Below are the calculated maximum zone-centre phonon frequency without LO shift and Fermi velocity of 10 crystals that contain silver. The calculations used PBEsol as implemented in the unnamed plane-wave code.

```
crystal	max. phonon at Γ, no LO shift (cm⁻¹)	mean Fermi velocity (×10⁵ m/s)
AlNiAgPt (F-43m)	246.4	5.87
AlCuAg (half-Heusler)	243.4	11.46
AgRu (R-3m)	228.7	3.73
AgW3 (Cu3Au type)	214.1	6.33
AgPdSn2 (P-3m1)	192.7	9.90
Ag2PtIr (P4/mmm)	191.7	3.57
AgF (rock salt)	189.4	2.14
CuAgSn (half-Heusler)	188.9	11.74
InAg (WC type)	158.5	11.63
Ta2Ag (CdI2 type)	150.1	4.78
```

Sorting the crystals by maximum zone-centre phonon frequency without LO shift does not bring any clear order into their Fermi velocities. The maximum zone-centre phonon frequency without LO shift ranges from 150.1 cm⁻¹ for Ta2Ag to 246.4 cm⁻¹ for AlNiAgPt.